For each of the 16 crystals of space group I-42m below, the mean nearest-neighbour distance and Young's modulus were calculated with PBEsol, using VASP 6.6.1.

```
crystal     mean nearest-neighbour distance (Å)  Young's modulus (GPa)
ScGaAg2S4                                 2.358                     31
Pt4Te3S                                   2.466                     47
AlAgHg2Te4                                2.699                     43
K2AlInTe4                                 2.905                     31
Al2GaInSb4                                2.674                     69
AlGaTl2Se4                                2.615                     43
AlCd2AgSe4                                2.490                     46
In4GeSb2Te                                2.707                     51
GaTlCu2S4                                 2.317                     75
Rb2GaInSe4                                2.707                     33
BeAl2SiN4                                 1.797                    338
CaAg2GeO4                                 1.964                     25
InCd2CuSe4                                2.489                     50
Al3GaSb4                                  2.659                     74
BeAg2SnS4                                 2.255                     60
BeAg2PbS4                                 2.259                     47
```

Knowing the mean nearest-neighbour distance of a crystal in this set gives little indication of its Young's modulus. The largest mean nearest-neighbour distance here belongs to K2AlInTe4 (2.905 Å), and the smallest to BeAl2SiN4 (1.797 Å).